# Calculated band gaps of crystals of space group P3m1 that contain sulfur

We calculated the band gaps of 19 crystals of space group P3m1 that contain sulfur. The method was LDA. The calculations ran in Elk. The structures used here come from an earlier relaxation with PBEsol. The mean atomic mass was not calculated. It is taken from the formula.

```
crystal	band gap (eV)	mean atomic mass (u)
CdHgSeS	0.00	106.0
MgPbSeS	0.90	85.6
MgCdSeS	1.49	61.9
Ge2SnS3	0.19	60.0
InAgS2	0.00	71.7
AuSbS2	0.00	95.7
Cd5HgSe4S2	0.00	95.2
Cd3PbSeS3	0.93	89.9
MgCd2S3	1.36	57.6
AlAgS2	1.70	49.7
Cd3HgSeS3	0.15	89.1
HgPbSeS	0.18	129.7
Mg3HgSe2S2	0.97	61.9
ZnHgS2	0.27	82.5
ZnCdSeS	0.98	72.2
Zn3HgSe2S2	0.56	77.3
ZnCd5Se4S2	0.44	84.0
Pb3TeSeS	0.32	143.4
MgZn3S4	2.14	43.6
```

InAgS2 (71.7 u) and ZnCdSeS (72.2 u) are close in mean atomic mass. In band gap they are far apart, at 0.00 eV and 0.98 eV. The mean atomic mass and the band gap tend to move in opposite directions. There may be exceptions. The tendency does not hold for Cd3PbSeS3 and InAgS2. The mean atomic mass of Cd3PbSeS3 is 89.9 u, that of InAgS2 is 71.7 u. The band gap of Cd3PbSeS3 is 0.93 eV, that of InAgS2 is 0.00 eV, so it is larger for Cd3PbSeS3. The mean band gap is 1.37 eV for the 5 crystals that contain magnesium. It is 0.41 eV for the others.

LDA usually gives band gaps that are smaller than measured values. Not every crystal here has been made. These calculations cannot tell which ones can be. Some are known only from calculations.